# Calculated maximum gap near the Fermi level and distance to the site's neighbours of germanium-doped crystals

The maximum gap near the Fermi level and distance to the site's neighbours of 15 germanium-doped crystals were computed with PBEsol. GPAW was used for all runs, and the table shows the results.

```
crystal      crystal structure                             defect  max. gap near the Fermi level (eV)  mean distance to neighbours (Å)
AlAs                  wurtzite         Ge-doped, cell of 36 atoms                                0.78                             2.52
AlS                          –  Ge-doped, sheet, cell of 36 atoms                                1.96                             2.38
C                            –  Ge-doped, sheet, cell of 32 atoms                                0.43                             1.88
SiSn               zinc blende         Ge-doped, cell of 32 atoms                                0.32                             2.45
AlF3                      Cmcm         Ge-doped, cell of 24 atoms                                3.68                             1.97
Al3GaIn3As7                R3m         Ge-doped, cell of 42 atoms                                0.29                             2.47
Al2Ga3As5                  R3m         Ge-doped, cell of 30 atoms                                0.34                             2.50
AlInAs2                    R3m         Ge-doped, cell of 32 atoms                                0.43                             2.50
K4HgAsP                    R3m         Ge-doped, cell of 28 atoms                                0.39                             2.50
Al2InP3                  I-4m2         Ge-doped, cell of 30 atoms                                1.42                             2.39
CaMgAsI                   Pmm2         Ge-doped, cell of 32 atoms                                0.52                             2.71
Al3Ga4As7                   C2         Ge-doped, cell of 28 atoms                                0.69                             2.51
AlGa4As5                   R3m         Ge-doped, cell of 30 atoms                                0.22                             2.51
GaAlAs2                  I-4m2         Ge-doped, cell of 32 atoms                                0.55                             2.45
GaTe                         –  Ge-doped, sheet, cell of 36 atoms                                1.15                             2.67
```

At the top of the range in distance to the site's neighbours is Ge-doped CaMgAsI, with 2.71 Å. At the bottom is Ge-doped C, with 1.88 Å. No clear link between the distance to the site's neighbours and the maximum gap near the Fermi level appears in these results.